## Crystals of two elements: mean nearest-neighbour distance and density

For this report, 13 crystals of two elements were studied. Their mean nearest-neighbour distance and density, as calculated with r2SCAN in GPAW 26.7.0, are shown in the table. The mean atomic mass is included for comparison. It is found from the formula rather than from the calculations.

```
crystal,structure,mean atomic mass (u),mean nearest-neighbour distance (Å),density (g/cm³)
YSn3,Cu3Au type,111,3.32,7.1
BaAu2,P6/mmm,177,3.04,10.2
AgSn,NiAs type,113,2.84,8.1
LiAl3,Cu3Au type,22,2.83,2.3
IrPb,P6/mmm,200,2.81,15.5
RuMo,WC type,99,2.73,11.2
NaGa4,I4/mmm,60,2.68,5.1
NiRu,P4/mmm,80,2.58,11.0
AlAs,Pa-3,51,2.41,4.0
RuP2,Pnnm,54,2.28,6.2
Cu2Se,Pn-3m,69,2.24,4.9
CuO,rock salt,40,2.10,7.1
CO2,P3_221,15,1.39,3.4
```

Among these crystals, the mean nearest-neighbour distance is largest for YSn3 (3.32 Å) and smallest for CO2 (1.39 Å). As a rough trend, the mean nearest-neighbour distance is larger for crystals whose mean atomic mass is higher. Cu2Se and LiAl3 go against this tendency. Cu2Se has the higher mean atomic mass of the two (69 u against 22 u), but its mean nearest-neighbour distance (2.24 Å) is smaller than that of LiAl3 (2.83 Å).